Results for bismuth-doped crystals: distance to the site's neighbours and maximum gap near the Fermi level

Listed below are 7 bismuth-doped crystals with their distance to the site's neighbours and maximum gap near the Fermi level, as obtained from PBE calculations in VASP.

```
crystal  crystal structure                                                                defect  mean distance to neighbours (Å)  max. gap near the Fermi level (eV)
HfSnO4                Cmmm   Bi-doped, +1.6% biaxial strain in the (100) plane, cell of 24 atoms                           2.2434                               1.504
Si3N4               P6_3/m                                            Bi-doped, cell of 28 atoms                           2.1285                               1.693
Si7Sn                P-43m                                            Bi-doped, cell of 32 atoms                           2.7344                               0.222
SnPS3                    –                                     Bi-doped, sheet, cell of 30 atoms                           2.9008                               1.318
MgTe              wurtzite  Bi-doped, −0.5% biaxial strain in the (0001) plane, cell of 36 atoms                           2.8922                               1.671
SiO2                  C2/c                                            Bi-doped, cell of 36 atoms                           2.1160                               4.044
ZnCdTe2               P3m1                                            Bi-doped, cell of 36 atoms                           3.0598                               0.700
```

Crystals with a larger maximum gap near the Fermi level tend to have a smaller distance to the site's neighbours. One deviation is found for Bi-doped SnPS3 and Bi-doped Si7Sn. The maximum gap near the Fermi level is 1.318 eV for Bi-doped SnPS3 and 0.222 eV for Bi-doped Si7Sn, while the distance to the site's neighbours is 2.9008 Å and 2.7344 Å, so the distance to the site's neighbours of Bi-doped SnPS3 is larger despite its larger maximum gap near the Fermi level. A similar maximum gap near the Fermi level does not imply a similar distance to the site's neighbours, as seen for Bi-doped Si3N4 (1.693 eV, 2.1285 Å) and Bi-doped MgTe (1.671 eV, 2.8922 Å).